### Table of change in volume per atom, distance to the site's neighbours and substitution energy for point defects in crystals that contain oxygen

The table below lists the change in volume per atom, distance to the site's neighbours and substitution energy of 9 point defects in crystals that contain oxygen, which I calculated with PBEsol in the unnamed plane-wave code.

| crystal | crystal structure | defect | change in volume (%) | mean distance to neighbours (Å) | substitution energy (eV) |
|---|---|---|---|---|---|
| SiGeSn2O8 | Imm2 | Al-doped, cell of 48 atoms | -1.739 | 1.92 | -2.0 |
| MgZnGeSnO6 | R3 | Al-doped, cell of 40 atoms | -0.326 | 1.88 | -1.9 |
| Mg3Nb6O11 | P-3m1 | Ti-doped, cell of 40 atoms | -0.777 | 2.07 | -0.7 |
| Cu2O | Pn-3m | Mn-doped, cell of 48 atoms | 0.581 | 1.87 | 0.1 |
| ZrTiPb2O6 | Pmm2 | F-doped, cell of 40 atoms | 0.269 | 2.21 | 0.1 |
| AlGaO3 | R32 | Zr-doped, cell of 40 atoms | 4.284 | 2.09 | 2.0 |
| RuO2 | Pa-3 | Cl-doped, cell of 24 atoms | 4.092 | 2.15 | 2.8 |
| CaRuO3 | P6_322 | In-doped, cell of 30 atoms | -1.488 | 2.25 | 3.9 |
| La2O3 | P-3m1 | Cl-doped, cell of 30 atoms | 3.486 | 2.72 | 4.6 |

I find the highest substitution energy for Cl-doped La2O3, 4.6 eV, and the lowest substitution energy for Al-doped SiGeSn2O8, -2.0 eV. Crystals with a higher substitution energy tend to have a larger distance to the site's neighbours as well, though not in every case. An example against the trend: Mn-doped Cu2O has a higher substitution energy than Al-doped SiGeSn2O8, 0.1 eV compared with -2.0 eV, and still a smaller distance to the site's neighbours, 1.87 Å compared with 1.92 Å. The defect energies apply to neutral defects and to atoms exchanged with the pure elements.